## Crystals that contain gallium: mean nearest-neighbour distance and minimum direct gap

Using GPAW with PBEsol+D3, we computed the mean nearest-neighbour distance and minimum direct gap of 8 crystals that contain gallium. The results are listed in the table.

```
crystal,structure,mean nearest-neighbour distance (Å),minimum direct gap (eV)
AlGa3Sb4,P3m1,2.635,0.2
Ga2TeSe,R3m,2.490,0.2
Ga3AlAs4,P3m1,2.448,0.7
GaIn2P3,Imm2,2.419,0.9
Ga2AsP,R3m,2.385,1.0
LiGaS2,R3m,2.377,1.6
Al5GaN6,P3m1,1.900,3.4
Al3GaH12,R-3m,1.723,3.1
```

AlGa3Sb4 came out with the largest mean nearest-neighbour distance, 2.635 Å, and Al3GaH12 with the smallest mean nearest-neighbour distance, 1.723 Å. When the crystals were compared, those with a larger minimum direct gap mostly had a smaller mean nearest-neighbour distance. The trend was broken by Al5GaN6 and Al3GaH12: although the minimum direct gap of Al5GaN6 (3.4 eV) was larger than that of Al3GaH12 (3.1 eV), its mean nearest-neighbour distance (1.900 Å) was larger than that of Al3GaH12 (1.723 Å).